## The mean nearest-neighbour distance, Poisson's ratio and bulk modulus of crystals of space group Cm that contain palladium

Calculations with SevenNet-l3i5 in SevenNet give the mean nearest-neighbour distance, Poisson's ratio and bulk modulus of the 7 crystals of space group Cm that contain palladium listed in the table below.

```
crystal,mean nearest-neighbour distance (Å),Poisson's ratio,bulk modulus (GPa)
Fe3Co3Ni4Pd2,2.4510,0.321,179.6
CoNiPd2,2.5424,0.354,182.3
NiCuAgPd,2.6527,0.355,141.7
MnFe2Ni2Pd,2.4432,0.360,142.3
ZnNiAgPd,2.6839,0.369,128.5
Ga2Pd3Sn2,2.6260,0.413,85.3
GaNiAgPd,2.6679,0.423,130.4
```

On the whole, the bulk modulus is lower where the Poisson's ratio is higher. This is a tendency, not a strict law. Compare CoNiPd2 with Fe3Co3Ni4Pd2. The Poisson's ratio is 0.354 for CoNiPd2 and 0.321 for Fe3Co3Ni4Pd2, so that of CoNiPd2 is higher. Even so, the bulk modulus of CoNiPd2, 182.3 GPa, is higher than that of Fe3Co3Ni4Pd2, 179.6 GPa. The highest bulk modulus in the table belongs to CoNiPd2 (182.3 GPa), the lowest to Ga2Pd3Sn2 (85.3 GPa).